The table below lists the distance to the site's neighbours, maximum gap near the Fermi level and change in volume per atom of 6 point defects in crystals that contain oxygen, and every value in it was calculated with PBEsol+U in Quantum ESPRESSO 7.5.

\begin{tabular}{lrrrrr}
\hline
crystal & crystal structure & defect & mean distance to neighbours (Å) & max. gap near the Fermi level (eV) & change in volume (\%) \\
\hline
HfO2 & P4\_2/nmc & 25\% V & 1.8294 & 1.47 & -1.47 \\
BaZn2O3 & Immm & 25\% In & 2.1908 & 1.14 & 6.68 \\
MgZnO2 & P-6m2 & 25\% N & 2.0575 & 1.16 & 2.14 \\
Ba2ZrTiO6 & Fm-3m & 16.7\% N & 2.1062 & 1.26 & 1.90 \\
MgZn2CdO4 & Pm & 25\% N & 2.0548 & 0.32 & 0.50 \\
ZnO & wurtzite & 25\% Mg & 1.9686 & 1.61 & -0.23 \\
\hline
\end{tabular}

There is a clear trend between the change in volume per atom and the distance to the site's neighbours. On the whole, the crystals with a larger change in volume per atom also show a larger distance to the site's neighbours. The comparison of MgZnO2 with 25% N with Ba2ZrTiO6 with 16.7% N goes against the trend. Although MgZnO2 with 25% N has the larger change in volume per atom of the two, 2.14 % rather than 1.90 %, its distance to the site's neighbours is smaller: 2.0575 Å against 2.1062 Å. Of all the crystals listed, BaZn2O3 with 25% In has the largest change in volume per atom (6.68 %) and HfO2 with 25% V the smallest (-1.47 %).